Crystals of four elements and their Debye temperature and elastic constant C12

We ran MACE-MPA-0 calculations in MACE on 8 crystals of four elements, and what you see in the table are the resulting Debye temperature and elastic constant C12.

| crystal | elastic Debye temperature (K) | C12 (GPa) |
|---|---|---|
| Mg2HgTe2Se (I-4m2) | 178 | 19 |
| BaZrAl4Au4 (P4mm) | 196 | 53 |
| ZnAlSbSe (R3m) | 246 | 34 |
| RbScSiO4 (P6_3) | 353 | 23 |
| BaSc2Si2O8 (P-3c1) | 369 | 44 |
| HfSi3PbO9 (P-6c2) | 420 | 60 |
| LaSc2AlO6 (R32) | 479 | 137 |
| LaSc2GaO6 (R3) | 493 | 132 |

Among these crystals, LaSc2AlO6 has the highest elastic constant C12, 137 GPa, while Mg2HgTe2Se has the lowest, 19 GPa. If you sort by Debye temperature, you'll see that the elastic constant C12 mostly goes up along with it, so a higher Debye temperature tends to come with a higher elastic constant C12. If you compare RbScSiO4 with BaZrAl4Au4, it goes against the trend. RbScSiO4 has the higher Debye temperature (353 K against 196 K), and still its elastic constant C12 (23 GPa) is lower than that of BaZrAl4Au4 (53 GPa). Take the 5 crystals that contain oxygen. Their mean elastic constant C12 is 79 GPa. For the remaining crystals it's 35 GPa.